Table of minimum direct gap and electron affinity for films with (11-20) faces

Using LDA in CP2K, we calculate the minimum direct gap and electron affinity for each of 13 films with (11-20) faces. The table shows the values.

\begin{tabular}{lrrrr}
\hline
crystal & crystal structure & film & minimum direct gap (eV) & electron affinity (eV) \\
\hline
LaYO3(11-20) & P3m1 & 3.8 Å & 3.1 & 1.8 \\
Y2O3(11-20) & P-3m1 & 7.3 Å & 2.9 & 1.8 \\
SiGe(11-20) & wurtzite & 3.9 Å, H-capped & 3.3 & 2.3 \\
Al2CS(11-20) & R3m & 3.4 Å & 2.1 & 2.8 \\
NaYAsBr(11-20) & R3m & 12.4 Å & 1.5 & 2.9 \\
NaBiS2(11-20) & R-3m & 8.0 Å & 1.7 & 3.2 \\
Al2PN(11-20) & P3m1 & 8.6 Å & 1.1 & 4.0 \\
Cd2TeSe(11-20) & P3m1 & 6.7 Å & 1.7 & 4.0 \\
GaInSbP(11-20) & P3m1 & 8.4 Å & 1.0 & 4.1 \\
CdZnS2(11-20) & R3m & 5.9 Å & 2.1 & 4.1 \\
Ge2SnTe2Se(11-20) & P3m1 & 4.2 Å & 0.8 & 4.2 \\
GeSnTeS(11-20) & R3m & 8.3 Å & 0.8 & 4.2 \\
MgZn2CdO4(11-20) & P3m1 & 6.5 Å & 1.4 & 4.7 \\
\hline
\end{tabular}

Averaged over the 3 crystals that contain tellurium, the minimum direct gap is 1.1 eV, against 2.0 eV for the remaining crystals. Crystals with a larger minimum direct gap mostly have a smaller electron affinity. The tendency does not hold for CdZnS2(11-20) and NaYAsBr(11-20). Although CdZnS2(11-20) has the larger minimum direct gap of the two, 2.1 eV against 1.5 eV, its electron affinity of 4.1 eV is larger than the 2.9 eV of NaYAsBr(11-20).